With HSE06 in VASP, the volume per atom and density were calculated for 11 crystals of two elements. The table collects the results. The mean atomic mass is not a result of the calculations. It follows directly from the chemical formula.

```json
[
  {"crystal": "AgAu", "structure": "CsCl type", "volume per atom (Å³)": 17.756, "mean atomic mass (u)": 152.42, "density (g/cm³)": 14.3},
  {"crystal": "YPb3", "structure": "Cu3Au type", "volume per atom (Å³)": 28.521, "mean atomic mass (u)": 177.63, "density (g/cm³)": 10.3},
  {"crystal": "WO3", "structure": "P6/mmm", "volume per atom (Å³)": 14.856, "mean atomic mass (u)": 57.96, "density (g/cm³)": 6.5},
  {"crystal": "ZrO2", "structure": "P4_2/nmc", "volume per atom (Å³)": 11.170, "mean atomic mass (u)": 41.07, "density (g/cm³)": 6.1},
  {"crystal": "YAs", "structure": "rock salt", "volume per atom (Å³)": 24.484, "mean atomic mass (u)": 81.91, "density (g/cm³)": 5.6},
  {"crystal": "InAs", "structure": "zinc blende", "volume per atom (Å³)": 28.409, "mean atomic mass (u)": 94.87, "density (g/cm³)": 5.5},
  {"crystal": "SnO2", "structure": "P6_222", "volume per atom (Å³)": 22.804, "mean atomic mass (u)": 50.24, "density (g/cm³)": 3.7},
  {"crystal": "BN", "structure": "zinc blende", "volume per atom (Å³)": 5.821, "mean atomic mass (u)": 12.41, "density (g/cm³)": 3.5},
  {"crystal": "Na3Sb", "structure": "Fm-3m", "volume per atom (Å³)": 26.196, "mean atomic mass (u)": 47.68, "density (g/cm³)": 3.0},
  {"crystal": "SnO2", "structure": "P1", "volume per atom (Å³)": 27.812, "mean atomic mass (u)": 50.24, "density (g/cm³)": 3.0},
  {"crystal": "AlO", "structure": "I4/mmm", "volume per atom (Å³)": 12.729, "mean atomic mass (u)": 21.49, "density (g/cm³)": 2.8}
]
```

Crystals with a higher mean atomic mass mostly have a larger volume per atom as well, though the rule does not hold for every pair. For AgAu and SnO2 (P1) the tendency is reversed: mean atomic mass 152.42 u against 50.24 u, volume per atom 17.756 Å³ against 27.812 Å³, so AgAu has the higher mean atomic mass but the smaller volume per atom.